This table lists the band gap, ionisation energy, electron affinity and surface energy of 7 films with (11-20) faces. All values were calculated with PBE in VASP.

| crystal | crystal structure | film | band gap (eV) | ionisation energy (eV) | electron affinity (eV) | surface energy (J/m²) |
|---|---|---|---|---|---|---|
| AlH3(11-20) | R-3c | 11.2 Å | 1.7 | 6.6 | 4.861 | 0.6 |
| Al2O3(11-20) | R3m | 7.6 Å | 3.1 | 6.7 | 3.558 | 1.4 |
| Al2InP2N(11-20) | P3m1 | 7.5 Å | 1.2 | 5.3 | 4.130 | 0.2 |
| CdHg2Te2S(11-20) | P3m1 | 6.8 Å | 1.0 | 5.2 | 4.215 | 0.1 |
| Al2AsP(11-20) | P3m1 | 4.0 Å | 2.1 | 5.8 | 3.714 | 0.6 |
| B2SbAs(11-20) | P3m1 | 7.1 Å | 0.8 | 5.0 | 4.210 | 0.9 |
| ZnCdTeSe(11-20) | P3m1 | 4.3 Å | 2.4 | 5.8 | 3.414 | 0.1 |

In most cases a higher ionisation energy goes with a larger band gap. The tendency does not always hold. For AlH3(11-20) the ionisation energy is 6.6 eV, for ZnCdTeSe(11-20) it is 5.8 eV. The band gap of AlH3(11-20) is 1.7 eV, which is smaller than the 2.4 eV of ZnCdTeSe(11-20). The highest ionisation energy belongs to Al2O3(11-20) (6.7 eV). The lowest ionisation energy belongs to B2SbAs(11-20) (5.0 eV).